Here are 10 crystals of space group P2_1/c that contain sulfur with their density and lattice parameter c. The values come from PET-MAD-S 1.6 calculations run in UPET 0.3.1.

```
crystal   density (g/cm³)   c (Å)
RuSbS               7.619  6.2199
HfS2                6.606  6.4147
FeAsS               6.331  5.7126
AgPbAsS3            5.613  7.5981
IrCS4               5.085  5.7200
ZrS2                4.111  6.4855
BaBeS4              3.453  7.3938
Na2ZnS2             2.754  6.8307
MgBeS4              2.718  5.8505
CaBeS4              2.629  6.1669
```

Of all the crystals listed, RuSbS has the highest density and CaBeS4 the lowest density: 7.619 g/cm³ and 2.629 g/cm³, respectively. I don't see any clear relation between the lattice parameter c and the density in this table.